**Maximum shift of a host atom, defect formation energy and outward shift of the neighbours of copper vacancies**

For 12 copper vacancies, we calculated the maximum shift of a host atom, defect formation energy and outward shift of the neighbours with PET-OMat-S, using UPET. The results are collected in the table below.

| crystal | crystal structure | defect | max. shift of a host atom (Å) | defect formation energy (eV) | mean outward shift of neighbours (Å) |
|---|---|---|---|---|---|
| AlCuTe2 | P-3m1 | Cu vacancy, cell of 35 atoms | 0.11 | -0.54 | 0.002 |
| Al2Ni3Cu3 | P-4m2 | Cu vacancy (next to 4 Al, 2 Cu and 6 Ni), cell of 31 atoms | 0.04 | 1.24 | -0.030 |
| VCu3Se4 | P-43m | Cu vacancy, cell of 31 atoms | 0.10 | 0.66 | -0.092 |
| VCu3S4 | I-42m | Cu vacancy (site 1 of 2), cell of 31 atoms | 0.06 | 0.75 | 0.014 |
| CoCu | WC type | Cu vacancy, cell of 35 atoms | 0.04 | 1.07 | -0.032 |
| MgAl2Cu | Cmcm | Cu vacancy, cell of 31 atoms | 0.13 | 1.21 | -0.035 |
| Be3Cu | C2/m | Cu vacancy, cell of 23 atoms | 0.21 | 1.36 | -0.056 |
| ZrTlCuN2 | P-4m2 | Cu vacancy, cell of 39 atoms | 0.34 | -0.13 | 0.074 |
| SrCu2Sb2 | P4/nmm | Cu vacancy (4-fold site), cell of 29 atoms | 0.07 | 0.13 | -0.008 |
| Al2CoCu | P4/mmm | Cu vacancy, cell of 31 atoms | 0.05 | 0.56 | -0.018 |
| Cu3Sn | P6_3/mmc | Cu vacancy, cell of 23 atoms | 0.10 | 0.28 | -0.022 |
| Cu7AgO4 | R-3m | Cu vacancy (site 2 of 3), cell of 23 atoms | 0.15 | 0.34 | 0.149 |

In most cases, the crystal with the larger outward shift of the neighbours has the lower defect formation energy. Against the tendency, the defect formation energy of the Cu vacancy in Al2Ni3Cu3 is higher than that of the Cu vacancy in VCu3Se4 (1.24 eV against 0.66 eV), even though the Cu vacancy in Al2Ni3Cu3 has the larger outward shift of the neighbours (-0.030 Å against -0.092 Å). Of all entries, the Cu vacancy in Cu7AgO4 has the largest outward shift of the neighbours (0.149 Å), while the Cu vacancy in VCu3Se4 has the smallest (-0.092 Å).

For the defect energies, the defects are taken as neutral and the atoms are exchanged with the pure elements.